### Computed mean nearest-neighbour distance and density for crystals of four elements

We calculate the mean nearest-neighbour distance and density of 11 crystals of four elements with SevenNet-l3i5, using SevenNet 0.13.0, and collect the values in the table below. The calculations do not produce the mean atomic mass. It comes directly from the chemical formula.

```json
[
  {"crystal": "Rb2KScF6", "structure": "I4/m", "mean atomic mass (u)": 36.9, "mean nearest-neighbour distance (Å)": 2.275, "density (g/cm³)": 3.21},
  {"crystal": "Mg2Cu2SeS3", "structure": "P3m1", "mean atomic mass (u)": 43.9, "mean nearest-neighbour distance (Å)": 2.333, "density (g/cm³)": 3.45},
  {"crystal": "Sr2AlGaGe2", "structure": "Pmm2", "mean atomic mass (u)": 69.5, "mean nearest-neighbour distance (Å)": 2.810, "density (g/cm³)": 4.49},
  {"crystal": "ScAlGaN3", "structure": "I4mm", "mean atomic mass (u)": 30.6, "mean nearest-neighbour distance (Å)": 2.031, "density (g/cm³)": 5.07},
  {"crystal": "In3SbAsP", "structure": "P3m1", "mean atomic mass (u)": 95.4, "mean nearest-neighbour distance (Å)": 2.667, "density (g/cm³)": 5.13},
  {"crystal": "ScAl2InN4", "structure": "Imma", "mean atomic mass (u)": 33.7, "mean nearest-neighbour distance (Å)": 2.133, "density (g/cm³)": 5.35},
  {"crystal": "Sn3PbSeS3", "structure": "Immm", "mean atomic mass (u)": 92.3, "mean nearest-neighbour distance (Å)": 2.946, "density (g/cm³)": 5.87},
  {"crystal": "Ni3Cu3Se5S", "structure": "P3m1", "mean atomic mass (u)": 66.1, "mean nearest-neighbour distance (Å)": 2.331, "density (g/cm³)": 5.95},
  {"crystal": "Sr3HfSn2O9", "structure": "P4/mmm", "mean atomic mass (u)": 54.9, "mean nearest-neighbour distance (Å)": 2.227, "density (g/cm³)": 6.50},
  {"crystal": "LiTa2CuO6", "structure": "R3", "mean atomic mass (u)": 52.8, "mean nearest-neighbour distance (Å)": 1.977, "density (g/cm³)": 7.91},
  {"crystal": "ZrTa8AlC6", "structure": "P-6m2", "mean atomic mass (u)": 102.4, "mean nearest-neighbour distance (Å)": 2.299, "density (g/cm³)": 12.72}
]
```

The largest mean nearest-neighbour distance belongs to Sn3PbSeS3 (2.946 Å), the smallest to LiTa2CuO6 (1.977 Å). Ranking the crystals by mean nearest-neighbour distance and by mean atomic mass gives broadly similar orders, with a larger mean nearest-neighbour distance usually meaning a higher mean atomic mass. Counter to this tendency, the mean atomic mass of Sr2AlGaGe2 (69.5 u) is lower than that of ZrTa8AlC6 (102.4 u), even though the mean nearest-neighbour distance of Sr2AlGaGe2 is larger (2.810 Å vs 2.299 Å).